## Results for substitution energy and maximum gap near the Fermi level of point defects in crystals that contain platinum

The substitution energy and maximum gap near the Fermi level of 9 point defects in crystals that contain platinum have been calculated with r2SCAN, using VASP. The results are collected in the following table.

```
crystal   crystal structure                             defect  substitution energy (eV)  max. gap near the Fermi level (eV)
PtN2                   Pa-3         Cd-doped, cell of 48 atoms                      2.59                                 0.8
PtS                P4_2/mmc         Si-doped, cell of 32 atoms                      1.92                                 0.3
PtP2                   Pa-3         Ni-doped, cell of 24 atoms                      1.38                                 0.6
ScPtSb         half-Heusler         Zr-doped, cell of 48 atoms                      1.29                                 0.8
K2PtC2                P-3m1          N-doped, cell of 30 atoms                     −0.65                                 0.8
Cs2PtI6               Fm-3m         Al-doped, cell of 36 atoms                     −1.31                                 0.6
Cs2PtBr6              Fm-3m          V-doped, cell of 36 atoms                     −2.37                                 0.9
PtSe2                     –  Hf-doped, sheet, cell of 36 atoms                     −2.73                                 1.3
Pt2Bi2O7              Fd-3m         Ga-doped, cell of 44 atoms                     −3.14                                 1.0
```

A tendency is seen for the maximum gap near the Fermi level to fall as the substitution energy rises: a higher substitution energy mostly goes with a smaller maximum gap near the Fermi level. This tendency is not followed by Cd-doped PtN2 and Al-doped Cs2PtI6. Although Cd-doped PtN2 has the higher substitution energy (2.59 eV, compared with −1.31 eV for Al-doped Cs2PtI6), its maximum gap near the Fermi level of 0.8 eV is larger than the 0.6 eV of Al-doped Cs2PtI6. The maximum gap near the Fermi level ranges from 0.3 eV for Si-doped PtS to 1.3 eV for Hf-doped PtSe2.

Neutral defects are considered throughout, with energies referred to the pure elements as the source and sink of the exchanged atoms.